# Maximum atomic spin moment and mean nearest-neighbour distance calculated for crystals of space group P-6m2

Calculations with PBEsol in GPAW give the maximum atomic spin moment and mean nearest-neighbour distance of the 10 crystals of space group P-6m2 listed in the table below. One column stands apart: the mean atomic mass is fixed by the formula and is not a result of the calculations.

```
crystal	mean atomic mass (u)	max. spin moment of an atom (μB)	mean nearest-neighbour distance (Å)
NbV4MoC6	38.72	0.1	2.12
Co3Ge2	64.41	0.8	2.31
Mn3Fe3Si2	48.56	1.4	2.47
Mn2SeS	55.23	3.5	2.48
Mn6GePb	76.18	1.6	2.50
Mn2AlAs3	60.27	2.7	2.52
Al2Co3Ir3	100.93	1.0	2.56
Al2Co3Rh3	67.44	1.5	2.57
Fe2SnPb	109.40	2.0	2.65
Cr2SbTe	88.34	2.7	2.71
```

As a broad tendency, the crystals with the larger mean nearest-neighbour distance are also those with the higher mean atomic mass, but the tendency admits exceptions. Compare Mn2SeS with Co3Ge2. The mean nearest-neighbour distance is 2.48 Å for Mn2SeS and 2.31 Å for Co3Ge2, so that of Mn2SeS is larger. Even so, the mean atomic mass of Mn2SeS, 55.23 u, is lower than that of Co3Ge2, 64.41 u. Of all the crystals in the table, Cr2SbTe has the largest mean nearest-neighbour distance, 2.71 Å, and NbV4MoC6 the smallest, 2.12 Å. Al2Co3Ir3 and Al2Co3Rh3 have nearly the same mean nearest-neighbour distance, 2.56 Å and 2.57 Å, but clearly different mean atomic mass: 100.93 u for Al2Co3Ir3 and 67.44 u for Al2Co3Rh3.